## Calculated minimum optical phonon frequency, mean nearest-neighbour distance and density of states near the Fermi level of crystals of space group R3m

Values of minimum optical phonon frequency, mean nearest-neighbour distance and density of states near the Fermi level are given for 6 crystals of space group R3m. They were obtained from r2SCAN+D3(BJ) calculations run in VASP.

| crystal | min. optical phonon at Γ (cm⁻¹) | mean nearest-neighbour distance (Å) | DOS within 0.2 eV of the Fermi level (states/eV per atom) |
|---|---|---|---|
| SnSb7 | 45 | 2.90 | 0.3 |
| NbTe2 | 101 | 2.79 | 0.9 |
| TiTe2 | 74 | 2.78 | 0.5 |
| SnSe2 | 58 | 2.77 | 0.3 |
| NbSe2 | 135 | 2.60 | 0.9 |
| TiSe2 | 88 | 2.57 | 0.5 |

NbSe2 has the highest minimum optical phonon frequency in the table, 135 cm⁻¹. The lowest is that of SnSb7, 45 cm⁻¹. Crystals with a higher density of states near the Fermi level tend to have a higher minimum optical phonon frequency.